Here are 12 crystals of space group I4mm that contain oxygen with their bulk modulus and formation energy. The values come from SevenNet-0 calculations run in SevenNet.

| crystal | bulk modulus (GPa) | formation energy (eV/atom) |
|---|---|---|
| Y4Br3ClO4 | 21 | -3.0254 |
| SrTi2PbO6 | 66 | -2.7636 |
| CaLaAlO4 | 146 | -3.2248 |
| BaLaAlO4 | 121 | -3.0813 |
| Sr3ZrRuO7 | 125 | -2.5487 |
| BaSrIrO4 | 109 | -1.9282 |
| Sr3ZrOsO7 | 131 | -2.5162 |
| La4Sn3PbO4 | 52 | -2.2135 |
| La4SnPb3O4 | 51 | -2.1823 |
| Th4Se3SO4 | 112 | -2.9691 |
| Y4BrCl3O4 | 28 | -3.0772 |
| Th4SeS3O4 | 120 | -3.0278 |

The formation energy runs from -3.2248 eV/atom for CaLaAlO4 up to -1.9282 eV/atom for BaSrIrO4. I don't see any clear relation between bulk modulus and formation energy in this table.